MACE-MPA-0 calculations performed in MACE provide the density, longitudinal speed of sound and shear modulus of the 8 crystals that contain platinum collected here.

```
crystal,structure,density (g/cm³),longitudinal speed of sound (km/s),shear modulus (GPa)
Hf2AlPt,Pmmm,13.085,3.964,49.3
GdPt3,Cu3Au type,17.109,3.982,68.7
ZrPtSiGe,Pmm2,9.337,4.585,53.7
FeCoPt,I4mm,13.062,4.849,82.9
ScNi4Pt,Cmmm,9.487,5.283,74.1
Fe2Ni4PdPt,Pmm2,10.779,5.453,90.7
TiCo2PtSi4,Pm,7.286,5.533,51.7
PtP2,Pa-3,8.922,6.033,106.9
```

Density and longitudinal speed of sound are negatively correlated in this set: crystals whose density is higher mostly have a lower longitudinal speed of sound. Compared with ZrPtSiGe, Fe2Ni4PdPt combines a higher density (10.779 g/cm³ versus 9.337 g/cm³) with a higher longitudinal speed of sound (5.453 km/s versus 4.585 km/s), contrary to the tendency stated above.